# Table of band gaps for crystals of space group Pnma that contain tellurium

The values below are calculated, not measured. They give the band gaps of 8 crystals of space group Pnma that contain tellurium, from HSE06@PBE runs in GPAW. The crystal structures were relaxed beforehand with PBEsol. The mean atomic mass is not a calculated result. It follows from the formula.

\begin{tabular}{lrr}
\hline
crystal & band gap (eV) & mean atomic mass (u) \\
\hline
BiSbTe3 & 0.64 & 143 \\
LiInTe & 0.84 & 83 \\
K2Te3 & 1.36 & 92 \\
RbTlTe & 1.66 & 139 \\
SnTeO4 & 2.65 & 52 \\
KNaTe & 2.85 & 63 \\
NaLiTe & 3.21 & 53 \\
CsTeCN & 3.96 & 72 \\
\hline
\end{tabular}

- CsTeCN has the largest band gap in the table, 3.96 eV. BiSbTe3 has the smallest, 0.64 eV.
- The table shows a trend. When the mean atomic mass is higher, the band gap is mostly smaller.
- Compare CsTeCN and SnTeO4: mean atomic mass 72 u and 52 u, band gap 3.96 eV and 2.65 eV. Here the crystal with the higher mean atomic mass has the larger band gap, against the trend.
- The same happens with RbTlTe and LiInTe. Here RbTlTe has the higher mean atomic mass (139 u, while LiInTe has 83 u). Still, RbTlTe has the larger band gap: 1.66 eV against 0.84 eV.